Calculated minimum optical phonon frequency and elastic constant C44 for crystals of space group P3m1 that contain oxygen

The table below lists the minimum optical phonon frequency and elastic constant C44 of 11 crystals of space group P3m1 that contain oxygen, all calculated with SevenNet-0 in SevenNet 0.13.0.

| crystal | min. optical phonon at Γ (cm⁻¹) | C44 (GPa) |
|---|---|---|
| MgHg7O8 | 11.00 | 8.9 |
| Zn4SiGeO8 | 12.11 | 36.2 |
| Zn5HgO6 | 20.65 | 22.3 |
| MgZn2Cd3O6 | 31.88 | 19.8 |
| La2LuScO6 | 48.53 | 41.6 |
| GaCuO2 | 57.05 | 12.5 |
| MgZnO2 | 81.62 | 43.1 |
| GdLuO3 | 93.68 | 69.3 |
| ZrHfVO6 | 95.24 | 124.2 |
| MgCoO2 | 116.68 | 27.4 |
| LuScO3 | 133.64 | 73.6 |

Of the crystals in the table, LuScO3 has the highest minimum optical phonon frequency, 133.64 cm⁻¹, and MgHg7O8 has the lowest, 11.00 cm⁻¹. In most cases, the crystal with the higher elastic constant C44 also has the higher minimum optical phonon frequency. A counterexample is found in Zn4SiGeO8 and GaCuO2: 36.2 GPa against 12.5 GPa in elastic constant C44, so Zn4SiGeO8 has the higher elastic constant C44, but 12.11 cm⁻¹ against 57.05 cm⁻¹ in minimum optical phonon frequency, so its minimum optical phonon frequency is lower. Another case that goes against the trend involves MgZnO2 and MgCoO2. Although the elastic constant C44 of MgZnO2 (43.1 GPa) is higher than that of MgCoO2 (27.4 GPa), the minimum optical phonon frequency of MgZnO2 (81.62 cm⁻¹) is lower than that of MgCoO2 (116.68 cm⁻¹). Averaged over the 4 crystals that contain zinc, the minimum optical phonon frequency is 36.56 cm⁻¹. For the remaining crystals the average is 79.40 cm⁻¹.